Listed here are the net spin moment per atom, mean nearest-neighbour distance and density of 11 crystals of space group P6/mmm. All values were obtained from PBE calculations run in Quantum ESPRESSO.

```json
[
  {"crystal": "FeSn", "net moment per atom (μB)": 0.00, "mean nearest-neighbour distance (Å)": 2.673, "density (g/cm³)": 7.96},
  {"crystal": "FeNiSn2", "net moment per atom (μB)": 0.52, "mean nearest-neighbour distance (Å)": 2.654, "density (g/cm³)": 8.13},
  {"crystal": "FeCoSn2", "net moment per atom (μB)": 0.46, "mean nearest-neighbour distance (Å)": 2.622, "density (g/cm³)": 8.27},
  {"crystal": "ScMn6Ge6", "net moment per atom (μB)": 0.89, "mean nearest-neighbour distance (Å)": 2.540, "density (g/cm³)": 7.31},
  {"crystal": "LaNi5", "net moment per atom (μB)": 0.24, "mean nearest-neighbour distance (Å)": 2.531, "density (g/cm³)": 8.32},
  {"crystal": "BaZrNi10", "net moment per atom (μB)": 0.26, "mean nearest-neighbour distance (Å)": 2.490, "density (g/cm³)": 8.11},
  {"crystal": "CaZrCo10", "net moment per atom (μB)": 1.23, "mean nearest-neighbour distance (Å)": 2.480, "density (g/cm³)": 7.42},
  {"crystal": "FeGe", "net moment per atom (μB)": 0.69, "mean nearest-neighbour distance (Å)": 2.480, "density (g/cm³)": 7.42},
  {"crystal": "ZnCo", "net moment per atom (μB)": 0.65, "mean nearest-neighbour distance (Å)": 2.473, "density (g/cm³)": 7.12},
  {"crystal": "CaMnCo10", "net moment per atom (μB)": 1.74, "mean nearest-neighbour distance (Å)": 2.472, "density (g/cm³)": 7.13},
  {"crystal": "HfCo3P2", "net moment per atom (μB)": 0.16, "mean nearest-neighbour distance (Å)": 2.349, "density (g/cm³)": 9.36}
]
```

The largest net spin moment per atom in the table is found for CaMnCo10 (1.74 μB), and the smallest net spin moment per atom for FeSn (0.00 μB). Density and net spin moment per atom run roughly against each other: the crystals with a higher density mostly have a smaller net spin moment per atom.

Exceptions exist, such as FeCoSn2 compared with FeSn. The density of FeCoSn2 (8.27 g/cm³) is higher than that of FeSn (7.96 g/cm³), but its net spin moment per atom (0.46 μB) is larger than 0.00 μB. Likewise, for CaZrCo10 and ZnCo the density is higher for CaZrCo10 (7.42 g/cm³ against 7.12 g/cm³), while the net spin moment per atom of CaZrCo10 is larger (1.23 μB against 0.65 μB).

The densities should be read as slightly low, since PBE usually gives volumes a little larger than measured.